Point defects in crystals that contain sodium, change in volume per atom, distance to the site's neighbours and maximum gap near the Fermi level from calculation

Table contents: change in volume per atom, distance to the site's neighbours and maximum gap near the Fermi level of 8 point defects in crystals that contain sodium, from PBE calculations performed with VASP.

```
crystal,crystal structure,defect,change in volume (%),mean distance to neighbours (Å),max. gap near the Fermi level (eV)
NaZr2CoF11,C2/m,9.09% O,-2.3,1.967,2.8
BaNaPdH3,P6_3/mmc,"Li-doped, cell of 36 atoms",-1.8,2.183,1.4
NaLiNb2O6,R3,"Ru-doped, cell of 40 atoms",-1.2,1.901,1.0
Na2WO4,spinel,"Mo-doped, cell of 28 atoms",-0.3,1.787,4.5
NaS,P-62m,8.33% Br,1.0,2.898,0.6
Na3BrO,Pm-3m,"Te-doped, cell of 40 atoms",1.3,3.244,1.9
Na3CuO2,R-3c,"Zn-doped, cell of 24 atoms",3.8,1.826,1.1
Na6MgO4,P6_3mc,"Cl-doped, cell of 44 atoms",5.7,2.593,1.7
```

Among the listed crystals, change in volume per atom is largest for Cl-doped Na6MgO4 (5.7 %) and smallest for NaZr2CoF11 with 9.09% O (-2.3 %). No correlation between distance to the site's neighbours and change in volume per atom can be identified from these values. Mean change in volume per atom: 1.9 % for the 5 crystals that contain oxygen, -1.0 % for the rest.